### Crystals that contain barium and their Poisson's ratio and Debye temperature

For 13 crystals that contain barium, the Poisson's ratio and Debye temperature given below were obtained from PBEsol calculations carried out in the unnamed code. No calculation is needed for the mean atomic mass, which follows from the composition given by the formula.

```
crystal,Poisson's ratio,elastic Debye temperature (K),mean atomic mass (u)
Ba2SnPbO6 (P4/mmm),0.2422,429.9,69.66
Ba2AlOsS6 (Fm-3m),0.3177,306.9,68.42
BaHfAs2 (R-3m),0.2597,258.8,116.42
BaSrO2 (P-6m2),0.3005,321.8,64.24
Ba8Bi4H2O (I4/mmm),0.2479,182.8,130.17
RbKBa6 (P-6m2),0.2992,85.0,118.57
BaSrCu2Ge6 (Amm2),0.2687,298.3,78.78
Ba2SrCaCu4Bi4 (C2/m),0.2367,215.9,124.37
BaTiO3 (P6_3/mmc),0.2753,522.7,46.64
BaSrHf2O6 (Amm2),0.2460,473.1,67.79
BaSrZrTiO6 (F-43m),0.2582,582.0,46.00
Ba3AlO5 (I4/mcm),0.2911,333.4,57.66
BaZn3Ga (I4mm),0.3130,227.5,80.64
```

Debye temperature and mean atomic mass are negatively correlated in this set: crystals whose Debye temperature is higher mostly have a lower mean atomic mass. Ba2SnPbO6 and BaSrO2 run counter to this tendency. With 429.9 K, Ba2SnPbO6 has a higher Debye temperature than BaSrO2 with 321.8 K, but a higher mean atomic mass: 69.66 u compared with 64.24 u. No crystal in the table exceeds the Debye temperature of BaSrZrTiO6 (582.0 K), and none falls below that of RbKBa6 (85.0 K). Calculations such as these cannot establish that every crystal listed can be made. Some of them exist only on paper.